The following table holds calculated mean nearest-neighbour distance, band gap and density for 10 crystals of space group Cmmm. The calculations used vdW-DF-cx and were run in SIESTA. Only the mean atomic mass comes from the formula. It is not an outcome of the calculations.

\begin{tabular}{lrrrr}
\hline
crystal & mean nearest-neighbour distance (Å) & band gap (eV) & density (g/cm³) & mean atomic mass (u) \\
\hline
Ti2NbN3 & 2.116 & 0.0 & 6.5 & 38.4 \\
ZrSiO4 & 1.864 & 1.3 & 4.9 & 30.6 \\
Ba3ZrHf2O9 & 2.260 & 3.3 & 7.6 & 66.9 \\
GaAgO2 & 1.988 & 0.0 & 5.9 & 52.4 \\
GeSnO4 & 1.954 & 0.3 & 6.3 & 42.6 \\
MgCoF4 & 2.016 & 0.1 & 3.8 & 26.5 \\
TaNbAl6 & 2.719 & 0.0 & 5.7 & 54.5 \\
ZrHfN & 2.232 & 0.0 & 10.1 & 94.6 \\
RuPbO4 & 2.012 & 0.0 & 8.0 & 62.0 \\
Ba3ZrTi2O9 & 2.157 & 2.0 & 6.1 & 49.5 \\
\hline
\end{tabular}

The 4 crystals that contain zirconium have a mean band gap of 1.6 eV, the others one of 0.1 eV. In this table, the mean atomic mass and the band gap are not related in any clear way.